**Computed ionisation energy and electron affinity: films that contain indium**

For 9 films that contain indium, the ionisation energy and electron affinity were calculated with PBEsol. The calculations were run in SIESTA 5.4.2, and the results are collected in the table. The crystal structures had been relaxed with r2SCAN before these calculations.

| crystal | crystal structure | film | ionisation energy (eV) | electron affinity (eV) |
|---|---|---|---|---|
| GaIn4As5(11-20) | R3m | 4.2 Å | 5.169 | 3.491 |
| AlGaInAs3(11-20) | P3m1 | 8.3 Å | 5.086 | 3.898 |
| TaInO4(001) | P2/c | 7.8 Å | 6.484 | 3.963 |
| ScIn3C3(11-20) | P-6m2 | 5.7 Å | 4.276 | 4.236 |
| AlGaIn4N6(010) | Cm | 15.3 Å | 5.072 | 4.361 |
| In5P3N2(11-20) | R3m | 5.8 Å | 4.882 | 4.415 |
| GaInAsN(11-20) | P3m1 | 7.5 Å | 5.050 | 4.423 |
| InN(10-10) | wurtzite | 9.2 Å | 5.066 | 4.619 |
| InAgSe2(110) | I-42d | 13.1 Å | 5.515 | 4.628 |

When the ionisation energy and the electron affinity are compared across the table, no consistent relation is found. Averaged over the 3 crystals that contain arsenic, the electron affinity is 3.937 eV. For the remaining crystals, the average is 4.370 eV. The electron affinity of InAgSe2(110), 4.628 eV, is the largest value in the table. At the other end, 3.491 eV is obtained for GaIn4As5(11-20).